Computed values of maximum shift of a host atom and outward shift of the neighbours: point defects in crystals that contain oxygen

Calculations with MACE-MPA-0 in MACE 0.3.16 gave the maximum shift of a host atom and outward shift of the neighbours shown here for 16 point defects in crystals that contain oxygen.

```
crystal    crystal structure                                                                 defect  max. shift of a host atom (Å)  mean outward shift of neighbours (Å)
NaVO2                   R-3m  Na vacancy, +1.5% biaxial strain in the (001) plane, cell of 35 atoms                          0.078                                   0.1
AlGa2InO6                 Cm                      Al-on-Ga antisite (4-fold site), cell of 30 atoms                          0.088                                  -0.1
SiGe3O8                 Cmmm                      Si-on-Ge antisite (site 1 of 2), cell of 24 atoms                          0.097                                  -0.1
Sr2VGaO6               Fm-3m                                           Sr vacancy, cell of 39 atoms                          0.102                                   0.1
MgAlGaO4                Imma                                    Al-on-Mg antisite, cell of 28 atoms                          0.145                                  -0.1
Al2O3                   R-3c                                           Al vacancy, cell of 39 atoms                          0.176                                   0.2
AlGaIn2O6              P-6m2                             O vacancy (next to 3 Al), cell of 29 atoms                          0.220                                   0.2
In2CdO4               spinel                                           In vacancy, cell of 27 atoms                          0.242                                   0.2
Cu3AgO2                 R-3m                                    Ag-on-Cu antisite, cell of 24 atoms                          0.243                                   0.2
SrMoO4                I4_1/a                                           Sr vacancy, cell of 23 atoms                          0.273                                   0.1
ScTaPb2O6               Amm2                             O vacancy (next to 2 Sc), cell of 29 atoms                          0.300                                   0.1
TiVO4                P-42_1m                                            V vacancy, cell of 23 atoms                          0.330                                   0.1
Sc2Si2O7                C2/m                                           Sc vacancy, cell of 32 atoms                          0.687                                   0.4
SiO2                  C222_1                                           Si vacancy, cell of 35 atoms                          0.730                                  -0.1
WO3                     Cmcm                                            W vacancy, cell of 31 atoms                          0.771                                  -0.2
TiO2                  C222_1                                           Ti vacancy, cell of 35 atoms                          1.412                                   0.0
```

In this set, the maximum shift of a host atom shows no clear dependence on the outward shift of the neighbours. The maximum shift of a host atom is largest for the Ti vacancy in TiO2 (1.412 Å) and smallest for the Na vacancy in NaVO2 (0.078 Å).